# Computed gap between filled and empty levels and defect formation energy of point defects in crystals that contain oxygen

The table below lists the gap between filled and empty levels and defect formation energy of 8 point defects in crystals that contain oxygen, calculated with PBEsol in ABINIT 10.8.3.

\begin{tabular}{lrrrr}
\hline
crystal & crystal structure & defect & gap between filled and empty levels (eV) & defect formation energy (eV) \\
\hline
AlInO3 & C2/m & Al-on-In antisite, cell of 30 atoms & 2.4 & -3.1 \\
BSbO4 & I-4 & Li interstitial, cell of 25 atoms & 0.0 & -2.7 \\
LiTaO3 & R3c & H interstitial, cell of 41 atoms & 0.0 & 1.2 \\
Pb3O4 & P4\_2/mbc & O vacancy (site 1 of 2), cell of 27 atoms & 1.2 & 2.2 \\
AlGa3O6 & Cm & O vacancy (site 5 of 6), cell of 29 atoms & 2.2 & 4.9 \\
LiBO2 & P2\_1/c & O vacancy (4-fold site), cell of 31 atoms & 2.9 & 6.6 \\
LuAl3O6 & R3 & Al vacancy (site 2 of 3), cell of 39 atoms & 0.2 & 11.2 \\
Zr3HfO8 & Amm2 & Zr vacancy (site 2 of 2), cell of 23 atoms & 0.0 & 17.0 \\
\hline
\end{tabular}

Within this table there is no discernible connection between the gap between filled and empty levels and the defect formation energy.

All defects are treated as neutral, with energies given for atoms exchanged with the pure elements.